For 13 films that contain phosphorus, we report the surface energy and maximum atomic spin moment as obtained from calculations with PBEsol, run in VASP.

```
crystal           crystal structure    film  surface energy (J/m²)  max. spin moment of an atom (μB)
FeCo2WP2(100)                Pmn2_1   7.2 Å                   2.64                             1.672
CsMn2P2(101)                 I4/mmm  10.9 Å                   0.98                             2.923
GdP(001)                  rock salt  17.0 Å                   0.83                             6.803
Fe2Ni2AsP(11-20)               R-3m   5.6 Å                   1.62                             1.990
Mn2CoNiP2(010)               P2_1/m   6.8 Å                   2.32                             3.188
CaFe2AsP(100)                  I4mm   7.7 Å                   1.85                             1.415
Fe3NiP2(100)                 Pmn2_1   5.3 Å                   2.39                             2.144
Mn2PtRuP2(100)               Pmn2_1   3.6 Å                   1.89                             3.652
MnP(100)                       Pnma   5.1 Å                   2.83                             2.211
MnFeP2(010)                  Pmn2_1  10.4 Å                   2.95                             1.947
Ce2AsP(11-20)                  R-3m   4.1 Å                   1.35                             0.850
LiCrPBr(11-20)                 P3m1   5.3 Å                   0.76                             3.193
Cs2TiPCl(11-20)               P-6m2   6.4 Å                   0.16                             0.634
```

There is no evident connection between the surface energy and the maximum atomic spin moment of the crystals listed here. Among the crystals listed, the largest maximum atomic spin moment belongs to GdP(001) (6.803 μB) and the smallest maximum atomic spin moment to Cs2TiPCl(11-20) (0.634 μB).